For 7 crystals of two elements, the Fermi velocity and density of states near the Fermi level were calculated with rev-vdW-DF2 using CP2K 2026.2, and the results are given in the table. The calculations were carried out on structures that had already been relaxed with r2SCAN.

| crystal | structure | mean Fermi velocity (×10⁵ m/s) | DOS within 0.2 eV of the Fermi level (states/eV per atom) |
|---|---|---|---|
| ZrZn | CsCl type | 3.24 | 0.306 |
| Al2Cu | I4/mmm | 11.53 | 0.347 |
| CoS | NiAs type | 3.21 | 0.776 |
| LaHg2 | P6/mmm | 5.12 | 0.800 |
| NbIr | Pmma | 4.25 | 0.968 |
| ZrPt | CsCl type | 5.51 | 1.038 |
| ZrCu | CsCl type | 3.15 | 1.334 |

The highest Fermi velocity in the table is found for Al2Cu (11.53 ×10⁵ m/s), and the lowest Fermi velocity for ZrCu (3.15 ×10⁵ m/s). The density of states near the Fermi level and the Fermi velocity do not appear to be related in any systematic way here.